# Table of calculated transverse speed of sound and elastic constant C44 for crystals of space group P3m1 that contain carbon

For 12 crystals of space group P3m1 that contain carbon, the transverse speed of sound and elastic constant C44 were calculated with MACE-MPA-0. The calculations were performed with MACE 0.3.16, and the results are collected in the table.

```json
[
  {"crystal": "TaNbC2", "transverse speed of sound (km/s)": 3.727, "C44 (GPa)": 140},
  {"crystal": "HfCr5CN5", "transverse speed of sound (km/s)": 3.870, "C44 (GPa)": 130},
  {"crystal": "GePb3C2", "transverse speed of sound (km/s)": 1.369, "C44 (GPa)": 14},
  {"crystal": "TiWC", "transverse speed of sound (km/s)": 3.190, "C44 (GPa)": 86},
  {"crystal": "GeSn2C", "transverse speed of sound (km/s)": 1.990, "C44 (GPa)": 23},
  {"crystal": "TaNb3SiC3", "transverse speed of sound (km/s)": 3.800, "C44 (GPa)": 159},
  {"crystal": "TiMoC", "transverse speed of sound (km/s)": 3.372, "C44 (GPa)": 40},
  {"crystal": "TiCrC", "transverse speed of sound (km/s)": 3.921, "C44 (GPa)": 70},
  {"crystal": "HfV5CN5", "transverse speed of sound (km/s)": 3.927, "C44 (GPa)": 107},
  {"crystal": "HfTi2CN2", "transverse speed of sound (km/s)": 4.603, "C44 (GPa)": 185},
  {"crystal": "Ti2NbSiC4", "transverse speed of sound (km/s)": 3.460, "C44 (GPa)": 46},
  {"crystal": "ZrTaCN", "transverse speed of sound (km/s)": 3.799, "C44 (GPa)": 123}
]
```

Where the elastic constant C44 is higher, the transverse speed of sound is mostly higher too. One deviation from the trend is found when TaNbC2 is compared with TiCrC: with a higher elastic constant C44 (140 GPa against 70 GPa), TaNbC2 nevertheless has a transverse speed of sound that is lower (3.727 km/s against 3.921 km/s). A further exception is found for TaNb3SiC3 and HfV5CN5: TaNb3SiC3 has the higher elastic constant C44 of the two (159 GPa against 107 GPa), yet its transverse speed of sound (3.800 km/s) is lower than that of HfV5CN5 (3.927 km/s). With 185 GPa, HfTi2CN2 has the highest elastic constant C44 of all crystals in the table, whereas the elastic constant C44 of GePb3C2 is lowest, at 14 GPa. Along the series TiCrC 70 GPa, TiMoC 40 GPa, TiWC 86 GPa, in which one element is replaced by the one below it in the same group, the elastic constant C44 does not change monotonically. The 4 crystals that contain nitrogen have a mean elastic constant C44 of 136 GPa, whereas the mean for the remaining crystals is 72 GPa.